In this section we turn to 11 crystals of space group P-6m2 that contain tin, whose basal-plane phonon-limited resistivity at 300 K and formation energy were calculated with PBEsol using the unnamed code and are set out in the table below.

```
crystal    basal-plane phonon-limited resistivity at 300 K (μΩ cm)  formation energy (eV/atom)
Ag2AuSn                                                          8                       0.055
InCu6Sn                                                          7                      -0.014
InCu2Sn                                                          5                      -0.025
Cu2SnSb                                                          8                      -0.043
InAg6Sn                                                          8                      -0.056
Ni3Cu3Sn2                                                       14                      -0.120
InNi6Sn                                                         21                      -0.163
InAu2Sn                                                         10                      -0.230
In2Ni3Sn                                                        25                      -0.264
Cu3Pd3Sn2                                                       19                      -0.291
Ti4InSnC2                                                       13                      -0.800
```

The basal-plane phonon-limited resistivity at 300 K broadly moves against the formation energy, so that crystals whose formation energy is higher tend to have a basal-plane phonon-limited resistivity at 300 K that is lower. A departure from this tendency is seen for InNi6Sn and Ti4InSnC2. Of the two, InNi6Sn has the higher formation energy, -0.163 eV/atom compared with -0.800 eV/atom, whereas its basal-plane phonon-limited resistivity at 300 K, 21 μΩ cm, is higher than the 13 μΩ cm of Ti4InSnC2. Of the crystals listed, Ag2AuSn has the highest formation energy, 0.055 eV/atom, and Ti4InSnC2 the lowest, at -0.800 eV/atom.